Below are 9 films with (0001) faces that contain oxygen with their ionisation energy and band gap, each calculated in GPAW 26.7.0 using HSE06@PBE. These calculations use structures relaxed earlier with PBEsol.

| crystal | crystal structure | film | ionisation energy (eV) | band gap (eV) |
|---|---|---|---|---|
| CO2(0001) | P3_221 | 6.1 Å | 10.6 | 7.28 |
| Lu2O3(0001) | P-3m1 | 5.7 Å | 7.9 | 5.31 |
| Al2O3(0001) | – | 13 Å, Al at the surface | 7.9 | 6.58 |
| LiNbO3(0001) | R-3 | 14.2 Å | 7.9 | 5.94 |
| YOF(0001) | R-3m | 12.5 Å | 7.6 | 6.35 |
| MgSnO3(0001) | R-3 | 18.8 Å | 7.4 | 4.54 |
| Ga3NO3(0001) | P6_3/m | 6.2 Å | 7.3 | 3.01 |
| In2O3(0001) | R-3c | 4.9 Å | 6.8 | 2.66 |
| Bi2O3(0001) | R-3c | 9.2 Å | 4.9 | 3.16 |

Of all entries, In2O3(0001) shows the smallest band gap, 2.66 eV, and CO2(0001) the largest band gap, 7.28 eV. A higher ionisation energy mostly goes with a larger band gap. Not every pair follows the rule. The ionisation energy of Lu2O3(0001) is higher than that of YOF(0001), 7.9 eV against 7.6 eV, yet its band gap, 5.31 eV, is smaller than that of YOF(0001), 6.35 eV.